## Calculated bulk modulus, elastic constant C11 and minimum direct gap of crystals that contain selenium

For 11 crystals that contain selenium, the table gives bulk modulus, elastic constant C11 and minimum direct gap. The values come from r2SCAN calculations that I run in the unnamed plane-wave code. Whether all of these crystals can be made is not something these calculations show, and some exist only on paper.

| crystal | structure | bulk modulus (GPa) | C11 (GPa) | minimum direct gap (eV) |
|---|---|---|---|---|
| MgCd2Se2S | I-4m2 | 53.52 | 82 | 1.8 |
| Mg2TeSe | R3m | 42.30 | 67 | 2.4 |
| Ga3CuAs2Se2 | P-4m2 | 70.79 | 132 | 0.3 |
| Mg3Te2Se | P3m1 | 40.40 | 64 | 2.5 |
| Cd3TeSeS | P3m1 | 48.83 | 70 | 0.3 |
| Li2CdSiSe4 | I-4 | 36.23 | 51 | 3.0 |
| NbAu3Se4 | P-43m | 33.76 | 67 | 1.2 |
| ZnBe3Se4 | P-43m | 75.70 | 120 | 3.2 |
| BeCd2Se2S | I-4m2 | 62.01 | 96 | 1.7 |
| LiScCo4Se8 | F-43m | 78.11 | 106 | 1.1 |
| Zn5Se2S3 | I-4m2 | 72.93 | 127 | 2.2 |

On the whole, the elastic constant C11 rises with the bulk modulus: where the bulk modulus is higher, the elastic constant C11 tends to be higher too. LiScCo4Se8 and Ga3CuAs2Se2 go against this: LiScCo4Se8 has the higher bulk modulus (78.11 GPa against 70.79 GPa), yet its elastic constant C11 is lower, 106 GPa against 132 GPa.

LiScCo4Se8 has the highest bulk modulus in the table, 78.11 GPa, and NbAu3Se4 the lowest, 33.76 GPa. Averaged over the crystals that contain tellurium, 3 in all, the bulk modulus is 43.84 GPa. For the rest it is 60.38 GPa.